# Crystals of space group R-3m: elastic constant C11, Young's modulus and volume per atom

This brief covers 17 crystals of space group R-3m. Their elastic constant C11, Young's modulus and volume per atom, as listed in the table, were calculated with MACE-MPA-0 in MACE 0.3.16.

```json
[
  {"crystal": "TiTaN2", "C11 (GPa)": 412.9, "Young's modulus (GPa)": 269.10, "volume per atom (Å³)": 10.1},
  {"crystal": "TaNb2VN4", "C11 (GPa)": 378.1, "Young's modulus (GPa)": 185.81, "volume per atom (Å³)": 10.5},
  {"crystal": "VMoN2", "C11 (GPa)": 409.3, "Young's modulus (GPa)": 241.92, "volume per atom (Å³)": 9.4},
  {"crystal": "HfNiSi4", "C11 (GPa)": 158.7, "Young's modulus (GPa)": 148.71, "volume per atom (Å³)": 15.5},
  {"crystal": "Sn2Te3S", "C11 (GPa)": 38.1, "Young's modulus (GPa)": 19.34, "volume per atom (Å³)": 31.5},
  {"crystal": "YSc2Ga2N5", "C11 (GPa)": 331.7, "Young's modulus (GPa)": 214.99, "volume per atom (Å³)": 11.3},
  {"crystal": "ScAlN2", "C11 (GPa)": 427.6, "Young's modulus (GPa)": 336.17, "volume per atom (Å³)": 10.0},
  {"crystal": "ZrGeO4", "C11 (GPa)": 301.7, "Young's modulus (GPa)": 192.13, "volume per atom (Å³)": 10.4},
  {"crystal": "AlIn4N5", "C11 (GPa)": 321.6, "Young's modulus (GPa)": 249.60, "volume per atom (Å³)": 12.1},
  {"crystal": "TaNiSi4", "C11 (GPa)": 178.6, "Young's modulus (GPa)": 157.62, "volume per atom (Å³)": 14.6},
  {"crystal": "Al4Cu", "C11 (GPa)": 120.5, "Young's modulus (GPa)": 75.28, "volume per atom (Å³)": 15.4},
  {"crystal": "Ni3Pd4", "C11 (GPa)": 273.2, "Young's modulus (GPa)": 170.61, "volume per atom (Å³)": 13.7},
  {"crystal": "MgAg", "C11 (GPa)": 93.1, "Young's modulus (GPa)": 58.34, "volume per atom (Å³)": 19.0},
  {"crystal": "TaNbAl2Fe4", "C11 (GPa)": 418.4, "Young's modulus (GPa)": 321.00, "volume per atom (Å³)": 13.0},
  {"crystal": "MnCdSe2", "C11 (GPa)": 100.1, "Young's modulus (GPa)": 67.97, "volume per atom (Å³)": 22.2},
  {"crystal": "Hf3Nb2C5", "C11 (GPa)": 541.2, "Young's modulus (GPa)": 474.05, "volume per atom (Å³)": 12.1},
  {"crystal": "Si3C", "C11 (GPa)": 164.4, "Young's modulus (GPa)": 91.17, "volume per atom (Å³)": 15.0}
]
```

The table shows volume per atom and elastic constant C11 moving in opposite directions: where the volume per atom is larger, the elastic constant C11 is mostly lower. TaNbAl2Fe4 and ZrGeO4 run against this tendency. The volume per atom of TaNbAl2Fe4 is larger (13.0 Å³ against 10.4 Å³), yet its elastic constant C11 is higher (418.4 GPa against 301.7 GPa). Hf3Nb2C5 and VMoN2 also do not follow the trend. The volume per atom is larger for Hf3Nb2C5 (12.1 Å³) than for VMoN2 (9.4 Å³), while the elastic constant C11 of Hf3Nb2C5 (541.2 GPa) is higher than that of VMoN2 (409.3 GPa). The volume per atom ranges from 9.4 Å³ for VMoN2 to 31.5 Å³ for Sn2Te3S.